### Net spin moment per atom, density of states near the Fermi level and degree of spin polarisation near the Fermi level for crystals that contain iron

This table gives the net spin moment per atom, density of states near the Fermi level and degree of spin polarisation near the Fermi level of 7 crystals that contain iron. The values come from TPSS calculations run in VASP 6.6.1. A prior relaxation with PBE provided the structures for these calculations. The column with the mean atomic mass comes from the formula alone.

\begin{tabular}{lrrrr}
\hline
crystal & net moment per atom (μB) & DOS within 0.2 eV of the Fermi level (states/eV per atom) & degree of spin polarisation (\%) & mean atomic mass (u) \\
\hline
MnFe6Co (P4/mmm) & 2.037 & 0.67 & 17.2 & 56.12 \\
MnFeNi4Pt2 (Pmm2) & 1.261 & 0.63 & 35.1 & 91.96 \\
Fe4C (Pm-3m) & 1.653 & 1.10 & 62.3 & 47.08 \\
FeNi6Pt (Pmm2) & 0.894 & 1.28 & 72.5 & 75.39 \\
FeCo2Pd (P4mm) & 1.651 & 0.82 & 61.9 & 70.03 \\
La2ScFeO6 (P4/mmm) & 0.223 & 0.42 & 79.4 & 47.46 \\
ZnFe6Si (P2/m) & 1.679 & 0.60 & 2.9 & 53.57 \\
\hline
\end{tabular}

No clear link between the degree of spin polarisation near the Fermi level and the density of states near the Fermi level appears in these data.